## Calculated bulk modulus, Young's modulus, formation energy and elastic constant C13 of crystals that contain copper

In this table you will find 7 crystals that contain copper. I computed their bulk modulus, Young's modulus, formation energy and elastic constant C13 with MACE-MPA-0, running MACE 0.3.16.

| crystal | bulk modulus (GPa) | Young's modulus (GPa) | formation energy (eV/atom) | C13 (GPa) |
|---|---|---|---|---|
| NiCu2Ru (R3m) | 176 | 192 | 0.1341 | 107 |
| Al2CuAgS4 (I-4) | 67 | 61 | −0.7788 | 58 |
| Mg2ZnCuO4 (P4/mmm) | 166 | 203 | −1.9307 | 126 |
| CdCu2Sn (P-6m2) | 67 | 43 | 0.0708 | 49 |
| Al3NiCuPt (P3m1) | 159 | 96 | −0.6244 | 104 |
| AlCuPt6 (P4/mmm) | 218 | 203 | −0.3914 | 189 |
| AlCuO2 (P3m1) | 93 | 96 | −1.7897 | 54 |

If there is a connection between bulk modulus and formation energy in these crystals, the table does not show it clearly. I find the highest formation energy for NiCu2Ru, at 0.1341 eV/atom, and the lowest for Mg2ZnCuO4, at −1.9307 eV/atom.

Whether all of these crystals can actually be made is not something these calculations reveal, and some are known only on paper.